Here the calculated c-axis phonon-limited resistivity at 300 K and density are shown for 10 crystals that contain nickel. The values come from r2SCAN calculations carried out in the unnamed code.

<table>
<tr><th>crystal</th><th>structure</th><th>c-axis phonon-limited resistivity at 300 K (μΩ cm)</th><th>density (g/cm³)</th></tr>
<tr><td>NiPtGe</td><td>P4/nmm</td><td>14.0</td><td>13.308</td></tr>
<tr><td>In2Ni2Au</td><td>P3m1</td><td>20.7</td><td>10.723</td></tr>
<tr><td>TaAlCoNi</td><td>P4mm</td><td>20.2</td><td>10.651</td></tr>
<tr><td>Al3CoNi2</td><td>P-3m1</td><td>9.5</td><td>6.136</td></tr>
<tr><td>TaNi6Si4</td><td>P-6m2</td><td>26.5</td><td>8.325</td></tr>
<tr><td>SrNi2Ge2</td><td>I4/mmm</td><td>42.6</td><td>6.524</td></tr>
<tr><td>Ni2Si</td><td>P-62m</td><td>10.1</td><td>7.513</td></tr>
<tr><td>ZrNiSi4</td><td>R-3m</td><td>16.1</td><td>4.648</td></tr>
<tr><td>Sc3Al3Ga2Ni</td><td>P-62m</td><td>31.8</td><td>4.494</td></tr>
<tr><td>In2Ni2SnSb</td><td>P-4m2</td><td>21.6</td><td>8.161</td></tr>
</table>

The two ends of the density column are NiPtGe, whose value of 13.308 g/cm³ is the highest, and Sc3Al3Ga2Ni, whose value of 4.494 g/cm³ is the lowest. There is no clear connection here between the density and the c-axis phonon-limited resistivity at 300 K.